What follows is a table of density and maximum zone-centre phonon frequency without LO shift for 10 crystals that contain tin, computed with UPET 0.3.1 at the PET-OMAD-S level. The mean atomic mass is included for reference and comes from the formula, not from the calculations.

<table>
<tr><th>crystal</th><th>density (g/cm³)</th><th>max. phonon at Γ, no LO shift (cm⁻¹)</th><th>mean atomic mass (u)</th></tr>
<tr><td>In2AuSn2 (I4mm)</td><td>9.269</td><td>115.7</td><td>132.8</td></tr>
<tr><td>ZnSnSb2 (I-42d)</td><td>5.736</td><td>203.2</td><td>106.9</td></tr>
<tr><td>Cd2SnPb2S5 (R3m)</td><td>6.702</td><td>237.9</td><td>91.8</td></tr>
<tr><td>CaSc2Sn2 (P4mm)</td><td>3.627</td><td>250.4</td><td>73.5</td></tr>
<tr><td>ZnSnAsP (Cc)</td><td>5.103</td><td>329.5</td><td>72.5</td></tr>
<tr><td>BeSnAs2 (I-42d)</td><td>5.257</td><td>528.1</td><td>69.4</td></tr>
<tr><td>Ge2SnC (P-6m2)</td><td>5.974</td><td>660.9</td><td>69.0</td></tr>
<tr><td>Li2Sn (antifluorite)</td><td>3.251</td><td>271.8</td><td>44.2</td></tr>
<tr><td>Si7Sn (Pmm2)</td><td>3.041</td><td>490.6</td><td>39.4</td></tr>
<tr><td>Si3GeSnC3 (P3m1)</td><td>4.650</td><td>810.8</td><td>39.0</td></tr>
</table>

Of all entries, Si3GeSnC3 has the highest maximum zone-centre phonon frequency without LO shift, at 810.8 cm⁻¹, while In2AuSn2 has the lowest maximum zone-centre phonon frequency without LO shift, at 115.7 cm⁻¹. A higher mean atomic mass mostly goes together with a lower maximum zone-centre phonon frequency without LO shift in this set, with some exceptions.

An example that runs the other way is BeSnAs2, whose mean atomic mass of 69.4 u is higher than the 44.2 u of Li2Sn, while its maximum zone-centre phonon frequency without LO shift, 528.1 cm⁻¹, is higher than the 271.8 cm⁻¹ found for Li2Sn. Si7Sn and Si3GeSnC3 have nearly the same mean atomic mass, 39.4 u and 39.0 u, but clearly different maximum zone-centre phonon frequencies without LO shift, 490.6 cm⁻¹ and 810.8 cm⁻¹.